### Crystals of space group P4/mmm that contain nickel and their density and volume per atom

The table below gives the density and volume per atom of 11 crystals of space group P4/mmm that contain nickel. All values come from EAM calculations carried out in LAMMPS.

```
crystal,density (g/cm³),volume per atom (Å³)
NiPt,16.71,12.61
NiCu2Pt,13.52,11.69
Ni3Pt,13.26,11.62
NiCu4Ag2Pt,11.06,13.58
AlNi6Pt,10.16,11.73
Fe6CoNi5,8.39,11.34
Fe4Co3Ni,8.35,11.41
Fe3Ni2,8.28,11.43
Al2Ni9Pd,7.89,12.07
Al4Ni15,7.55,11.44
TiAlNi6,7.29,12.16
```

The data reveal no systematic link between the volume per atom and the density. The density of a crystal equals the mean atomic mass divided by the volume per atom. With the mass in u and the volume in Å³, multiplying the quotient by 1.6605 gives the density in g/cm³.